**A computational survey of degree of spin polarisation near the Fermi level and mean nearest-neighbour distance in crystals that contain iridium**

This table lists 8 crystals that contain iridium together with their degree of spin polarisation near the Fermi level and mean nearest-neighbour distance, each computed with PBE as implemented in VASP.

```
crystal            degree of spin polarisation (%)  mean nearest-neighbour distance (Å)
Co3IrSi4 (Pm)                                   17                               2.3043
Co7Ir3 (P3m1)                                   13                               2.5181
Ni3Ir (R-3m)                                    42                               2.5196
CoIr (Pm)                                       14                               2.5502
NiCu2Ir (P3m1)                                  34                               2.5517
NiIr2 (CdI2 type)                               10                               2.5993
CoIr2Ru (C2/m)                                   8                               2.6530
CrCoIrPb (F-43m)                                88                               2.7282
```

The degree of spin polarisation near the Fermi level and the mean nearest-neighbour distance do not appear to be related in any systematic way here. CrCoIrPb shows the highest degree of spin polarisation near the Fermi level of the set (88 %). At the other end lies CoIr2Ru, with 8 %.